We start from 7 scandium-doped crystals that contain titanium. For each of them the table gives the density of states near the Fermi level and distance to the site's neighbours, calculated at the PBEsol level with Quantum ESPRESSO.

| crystal | crystal structure | defect | DOS within 0.4 eV of the Fermi level (states/eV per atom) | mean distance to neighbours (Å) |
|---|---|---|---|---|
| Ti | hcp | Sc-doped, cell of 36 atoms | 1.276 | 2.9195 |
| Ti3CoCuRu | P4mm | Sc-doped, cell of 24 atoms | 0.904 | 2.8090 |
| Ti3Pd5 | P4/mmm | Sc-doped, cell of 32 atoms | 0.772 | 2.9205 |
| ZrTiPt6 | P6_3/mmc | Sc-doped, cell of 32 atoms | 0.366 | 2.8196 |
| Sr2TiNbO6 | I4/m | Sc-doped, cell of 30 atoms | 0.310 | 2.6854 |
| TiC | rock salt | Sc-doped, cell of 32 atoms | 0.164 | 2.2065 |
| TiB2 | P6/mmm | Sc-doped, cell of 24 atoms | 0.128 | 2.3991 |

Of the crystals in the table, Sc-doped Ti3Pd5 has the largest distance to the site's neighbours, 2.9205 Å, and Sc-doped TiC has the smallest, 2.2065 Å. In most cases, the crystal with the higher density of states near the Fermi level also has the larger distance to the site's neighbours. The tendency does not hold for Sc-doped Ti and Sc-doped Ti3Pd5. The density of states near the Fermi level of Sc-doped Ti is higher, 1.276 states/eV per atom against 0.772 states/eV per atom, but its distance to the site's neighbours, 2.9195 Å, is smaller than that of Sc-doped Ti3Pd5, 2.9205 Å.